# Summary of computed elastic constant C12, mean nearest-neighbour distance and Debye temperature for crystals that contain caesium

Calculations with LDA, carried out in VASP, gave the elastic constant C12, mean nearest-neighbour distance and Debye temperature of 8 crystals that contain caesium shown in the table.

| crystal | C12 (GPa) | mean nearest-neighbour distance (Å) | elastic Debye temperature (K) |
|---|---|---|---|
| CsPbBr2Cl (P4/mmm) | 6.9 | 3.06 | 142.95 |
| Cs2ICl (R-3m) | 9.2 | 3.48 | 118.32 |
| CsCl (CsCl type) | 15.2 | 3.44 | 187.83 |
| CsYTe2 (R-3m) | 16.0 | 3.21 | 185.53 |
| Cs2NaBiF6 (Fm-3m) | 25.8 | 2.41 | 251.99 |
| Cs2NaScF6 (Fm-3m) | 35.0 | 2.24 | 314.21 |
| Cs2NaFeF6 (Fm-3m) | 38.3 | 2.19 | 309.92 |
| Cs2NaAlF6 (Fm-3m) | 44.4 | 2.11 | 302.94 |

With 44.4 GPa, Cs2NaAlF6 showed the highest elastic constant C12 of all entries. At the other end, the elastic constant C12 of CsPbBr2Cl was 6.9 GPa. When the crystals were compared pairwise, the one with the higher elastic constant C12 usually also had the higher Debye temperature.

The trend was broken by Cs2NaAlF6 and Cs2NaScF6: although the elastic constant C12 was higher for Cs2NaAlF6 (44.4 GPa) than for Cs2NaScF6 (35.0 GPa), the Debye temperature of Cs2NaAlF6 was lower, at 302.94 K against 314.21 K. Averaged over the 4 crystals that contain sodium, the elastic constant C12 was 35.9 GPa, whereas the average over the rest was 11.8 GPa.